### Table of volume per atom, density and band gap for crystals of space group P3

We calculated the volume per atom, density and band gap of 13 crystals of space group P3. The method was r2SCAN. The program was VASP 6.6.1. The results are collected in the table below. The mean atomic mass is not a calculated result. It follows directly from the chemical formula.

```json
[
  {"crystal": "ZrSi3O8", "volume per atom (Å³)": 18.39, "density (g/cm³)": 2.283, "band gap (eV)": 5.680, "mean atomic mass (u)": 25.3},
  {"crystal": "TiSi2GeO8", "volume per atom (Å³)": 17.70, "density (g/cm³)": 2.382, "band gap (eV)": 4.816, "mean atomic mass (u)": 25.4},
  {"crystal": "RbKAl2Ge2O8", "volume per atom (Å³)": 15.82, "density (g/cm³)": 3.387, "band gap (eV)": 4.467, "mean atomic mass (u)": 32.3},
  {"crystal": "HfSi2CO8", "volume per atom (Å³)": 14.93, "density (g/cm³)": 3.473, "band gap (eV)": 5.392, "mean atomic mass (u)": 31.2},
  {"crystal": "K2SnBiAsS6", "volume per atom (Å³)": 27.12, "density (g/cm³)": 3.747, "band gap (eV)": 1.469, "mean atomic mass (u)": 61.2},
  {"crystal": "La6Ag2SiGeS14", "volume per atom (Å³)": 23.21, "density (g/cm³)": 4.766, "band gap (eV)": 2.275, "mean atomic mass (u)": 66.6},
  {"crystal": "ScGaIn4N6", "volume per atom (Å³)": 14.68, "density (g/cm³)": 6.205, "band gap (eV)": 1.205, "mean atomic mass (u)": 54.8},
  {"crystal": "V2WN3", "volume per atom (Å³)": 9.80, "density (g/cm³)": 9.251, "band gap (eV)": 0.000, "mean atomic mass (u)": 54.6},
  {"crystal": "Ta2VN3", "volume per atom (Å³)": 10.79, "density (g/cm³)": 11.662, "band gap (eV)": 0.000, "mean atomic mass (u)": 75.8},
  {"crystal": "Zr2HfW3N6", "volume per atom (Å³)": 11.66, "density (g/cm³)": 11.822, "band gap (eV)": 0.000, "mean atomic mass (u)": 83.0},
  {"crystal": "Ta2RuN3", "volume per atom (Å³)": 11.30, "density (g/cm³)": 12.367, "band gap (eV)": 0.000, "mean atomic mass (u)": 84.2},
  {"crystal": "ZrHf2W3N6", "volume per atom (Å³)": 11.60, "density (g/cm³)": 12.923, "band gap (eV)": 0.000, "mean atomic mass (u)": 90.3},
  {"crystal": "Hf3Ta3C2N", "volume per atom (Å³)": 14.62, "density (g/cm³)": 14.084, "band gap (eV)": 0.000, "mean atomic mass (u)": 124.0}
]
```

Let us start with the volume per atom. K2SnBiAsS6 has the largest volume per atom in the table, at 27.12 Å³. V2WN3 has the smallest, at 9.80 Å³. The band gap and the volume per atom tend to move together. Where the band gap is larger, the volume per atom is usually larger too. A few crystals may not follow this. Here is one exception. The band gap of HfSi2CO8 is 5.392 eV, and that of K2SnBiAsS6 is 1.469 eV. So HfSi2CO8 has the larger band gap. But the volume per atom of HfSi2CO8 is smaller: 14.93 Å³, compared with 27.12 Å³ for K2SnBiAsS6. Now split the table into two groups. 7 crystals contain nitrogen. Their mean volume per atom is 12.06 Å³. The remaining crystals have a mean volume per atom of 19.53 Å³.